### Results for crystals of three elements: minimum direct gap and mean nearest-neighbour distance

For each of 10 crystals of three elements, the workflow calculated the minimum direct gap and mean nearest-neighbour distance with PBE, using GPAW 26.7.0. The results are collected in the following table.

```
crystal           minimum direct gap (eV)  mean nearest-neighbour distance (Å)
TiGeO3 (Amm2)                        2.37                                 1.86
KSbS2 (R-3m)                         1.40                                 2.90
K4BeP2 (R-3m)                        1.18                                 2.75
In2CdS4 (spinel)                     1.17                                 2.59
Ag3I2Br (P-3m1)                      0.96                                 3.02
BaAg2S2 (P-3m1)                      0.85                                 2.78
OsSnSe (Pmn2_1)                      0.85                                 2.52
Sr3SnSe (P3m1)                       0.64                                 3.22
Si5GeSn2 (Pm)                        0.41                                 2.43
AlIn3N4 (Cmmm)                       0.33                                 2.21
```

The values for mean nearest-neighbour distance and minimum direct gap appear unrelated in this table. The largest mean nearest-neighbour distance in this set belongs to Sr3SnSe (3.22 Å), and the smallest mean nearest-neighbour distance belongs to TiGeO3 (1.86 Å).